We calculated the volume per atom, density of states near the Fermi level and density of 8 crystals that contain nickel using r2SCAN+rVV10 as implemented in the unnamed plane-wave code, and the results are collected in the following table. The mean atomic mass given in the table follows from the composition alone and does not depend on the calculations.

| crystal | structure | mean atomic mass (u) | volume per atom (Å³) | DOS within 0.2 eV of the Fermi level (states/eV per atom) | density (g/cm³) |
|---|---|---|---|---|---|
| NiIrGe2 | Pmc2_1 | 99 | 14.32 | 0.29 | 11.48 |
| Al3NiIrRu | P4mm | 72 | 12.75 | 0.25 | 9.40 |
| InNi4Ge3 | Im-3m | 71 | 13.13 | 0.44 | 8.97 |
| Ni3Mo | Pmmn | 68 | 11.44 | 0.74 | 9.87 |
| Al4Ni3Pt | Pm | 60 | 12.57 | 0.33 | 7.91 |
| Fe4Co3Ni | Im-3m | 57 | 11.32 | 0.79 | 8.41 |
| LiNi8 | I4/mmm | 53 | 10.43 | 1.15 | 8.43 |
| Al4Ni3Ru | P4/mmm | 48 | 12.07 | 0.35 | 6.62 |

In general, a higher density of states near the Fermi level goes along with a smaller volume per atom in this set. Not all pairs follow the trend. For InNi4Ge3, the density of states near the Fermi level is higher than for Al4Ni3Pt (0.44 states/eV per atom against 0.33 states/eV per atom), while the volume per atom of InNi4Ge3 (13.13 Å³) is larger than that of Al4Ni3Pt (12.57 Å³). Among the crystals in the table, NiIrGe2 has the largest volume per atom (14.32 Å³), whereas LiNi8 has the smallest (10.43 Å³).